**Crystals that contain barium compared by band gaps**

Take 9 crystals that contain barium. Their band gaps were worked out with SCAN in VASP, and that is what the table shows. Before any of this, the structures had been relaxed with a different method, PBEsol. The mean atomic mass column is different from the others, since it comes straight from the formula rather than from any calculation.

```
crystal,band gap (eV),mean atomic mass (u)
Ba2SrZr3O9 (Cmm2),3.8,52.00
BaSrZr2O6 (P4/mmm),3.8,50.34
Ba2LaTaO6 (Pmm2),3.5,69.05
Ba2NiI2Cl4 (I4/mmm),1.9,80.99
Ba2SrSn3O9 (Cmmm),1.6,57.49
Ba2TaAlO6 (P4/mmm),1.2,57.86
BaPd2Bi2 (P4/mmm),0.0,153.63
Ba2TaAsO6 (Pmm2),0.0,62.65
BaHgAs (P6_3/mmc),0.0,137.61
```

If you sort by mean atomic mass, the band gaps tend to drop as you go, so a higher mean atomic mass mostly goes with a smaller band gap. An exception is Ba2LaTaO6: its mean atomic mass is higher than that of Ba2SrSn3O9 (69.05 u against 57.49 u), yet its band gap is larger (3.5 eV against 1.6 eV). Likewise, if you compare Ba2NiI2Cl4 with Ba2TaAlO6, you find that the mean atomic mass of Ba2NiI2Cl4 is higher, at 80.99 u versus 57.86 u, but the band gap of Ba2NiI2Cl4 (1.9 eV) is larger than that of Ba2TaAlO6 (1.2 eV). The 3 crystals that contain strontium have a mean band gap of 3.1 eV, while the others average 1.1 eV.